# Crystals of space group P3m1 that contain selenium and their computed Young's modulus and Poisson's ratio

We computed Young's modulus and Poisson's ratio with PET-OMat-S+D3(BJ) in UPET for 12 crystals of space group P3m1 that contain selenium, and the table gives the results. The mean atomic mass column is not a result of the calculations but follows from the formula.

<table>
<tr><th>crystal</th><th>Young's modulus (GPa)</th><th>mean atomic mass (u)</th><th>Poisson's ratio</th></tr>
<tr><td>HgPbSe2</td><td>18.9</td><td>141</td><td>0.3827</td></tr>
<tr><td>In2TeSe</td><td>35.6</td><td>109</td><td>0.2791</td></tr>
<tr><td>Zn4Te3Se</td><td>57.5</td><td>90</td><td>0.3136</td></tr>
<tr><td>Zn3CdTe2Se2</td><td>47.8</td><td>90</td><td>0.3412</td></tr>
<tr><td>Hf2SeS3</td><td>70.4</td><td>89</td><td>0.2197</td></tr>
<tr><td>Hf3SeS5</td><td>70.5</td><td>86</td><td>0.2196</td></tr>
<tr><td>GaIn3TeSeS2</td><td>40.8</td><td>86</td><td>0.2683</td></tr>
<tr><td>ZrHf2Se2S4</td><td>68.7</td><td>82</td><td>0.2214</td></tr>
<tr><td>In4SeS3</td><td>39.6</td><td>79</td><td>0.2828</td></tr>
<tr><td>SnSeS</td><td>50.2</td><td>77</td><td>0.2639</td></tr>
<tr><td>Zr2HfSeS5</td><td>68.6</td><td>67</td><td>0.2220</td></tr>
<tr><td>Al2TeSe</td><td>32.7</td><td>65</td><td>0.3079</td></tr>
</table>

For the Poisson's ratio, the extremes are HgPbSe2 (0.3827) and Hf3SeS5 (0.2196). The Poisson's ratio and the Young's modulus tend to move in opposite directions: where the Poisson's ratio is higher, the Young's modulus is mostly lower. The tendency does not hold for Zn4Te3Se compared with In2TeSe. Although the Poisson's ratio of Zn4Te3Se is higher, at 0.3136 against 0.2791, its Young's modulus of 57.5 GPa is higher than the 35.6 GPa of In2TeSe. For Zn4Te3Se the Poisson's ratio is 0.3136, for Al2TeSe it is 0.3079, which is nearly the same. The Young's modulus, however, is 57.5 GPa for Zn4Te3Se and 32.7 GPa for Al2TeSe. Averaged over the 4 crystals that contain hafnium, the Poisson's ratio is 0.2207, compared with 0.3049 for the rest.